**Table of ionisation energy, minimum direct gap and electron affinity for films that contain oxygen**

The ionisation energy, minimum direct gap and electron affinity in this table rest on calculations with PBE in GPAW and cover 7 films that contain oxygen. Before these calculations, a relaxation with PBEsol fixed the crystal structures.

```
crystal      crystal structure                    film  ionisation energy (eV)  minimum direct gap (eV)  electron affinity (eV)
GaInO3(001)               C2/m                  11.8 Å                   6.516                    0.596                    5.95
V2O5(010)                    –  12 Å, O at the surface                   6.545                    1.587                    5.42
YGaO3(001)                C2/m                  12.0 Å                   6.527                    1.913                    4.61
CdSO4(100)              Pmn2_1                   6.5 Å                   7.470                    3.351                    4.47
SiO2(0001)                   –   7 Å, O at the surface                   8.260                    3.843                    4.45
MgO(110)             rock salt                   8.9 Å                   4.642                    2.101                    2.54
HfO2(001)               rutile                  11.2 Å                   5.465                    3.514                    2.00
```

The table shows a tendency for the electron affinity to be smaller when the minimum direct gap is larger. CdSO4(100) runs against this trend. Its minimum direct gap is larger than that of MgO(110) (3.351 eV against 2.101 eV), yet its electron affinity is larger (4.47 eV against 2.54 eV). No crystal here exceeds SiO2(0001) in minimum direct gap (3.843 eV), and none falls below GaInO3(001) (0.596 eV).